Calculations with HSE06@PBE in GPAW 26.7.0 give the band gaps of 6 crystals with the fluorite structure, collected in the table below. The atoms sit where a prior relaxation with PBEsol placed them. The mean atomic mass is not a result of the calculations. It follows directly from the chemical formula.

| crystal | mean atomic mass (u) | band gap (eV) |
|---|---|---|
| CaF2 | 26.0 | 9.5 |
| SrF2 | 41.9 | 9.1 |
| BeF2 | 15.7 | 8.6 |
| SrCl2 | 52.8 | 6.7 |
| SrBr2 | 82.5 | 5.4 |
| PbCl2 | 92.7 | 4.3 |

Looking at band gap alone, CaF2 leads with 9.5 eV, and PbCl2 trails with 4.3 eV. Where the mean atomic mass is higher, the band gap is mostly smaller. Not every pair fits. With a mean atomic mass of 26.0 u, CaF2 is ahead of BeF2 at 15.7 u, but its band gap of 9.5 eV is larger than the 8.6 eV of BeF2.